**Overview of formation energy, minimum direct gap, density and effective hole mass in crystals of three elements**

For 8 crystals of three elements, the table gives the formation energy, minimum direct gap, density and effective hole mass calculated with PBEsol in VASP.

\begin{tabular}{lrrrrr}
\hline
crystal & structure & formation energy (eV/atom) & minimum direct gap (eV) & density (g/cm³) & hole mass (mₑ) \\
\hline
NaCaI3 & Pnma & -1.6215 & 3.447 & 3.83 & 1.035 \\
Ca2AsI & R-3m & -1.4985 & 1.682 & 3.92 & 0.545 \\
TlPbBr3 & cubic perovskite & -0.8503 & 1.375 & 5.48 & 0.123 \\
CsSnF3 & cubic perovskite & -2.4672 & 1.339 & 4.90 & 0.202 \\
CaBe2As2 & P-3m1 & -0.6305 & 1.321 & 3.99 & 0.214 \\
Ga4InP5 & I-4m2 & -0.3497 & 1.315 & 4.32 & 0.202 \\
Al5BiSb4 & R3m & -0.0643 & 0.874 & 4.62 & 0.135 \\
Al5BP6 & P3m1 & -0.3952 & 0.793 & 2.41 & 0.401 \\
\hline
\end{tabular}

Crystals with a higher density mostly have a smaller effective hole mass. Not every pair follows this. For NaCaI3, the density is higher than for Al5BP6 (3.83 g/cm³ against 2.41 g/cm³), but the effective hole mass is larger (1.035 mₑ against 0.401 mₑ). With 5.48 g/cm³, TlPbBr3 has the highest density listed, while Al5BP6 has the lowest at 2.41 g/cm³.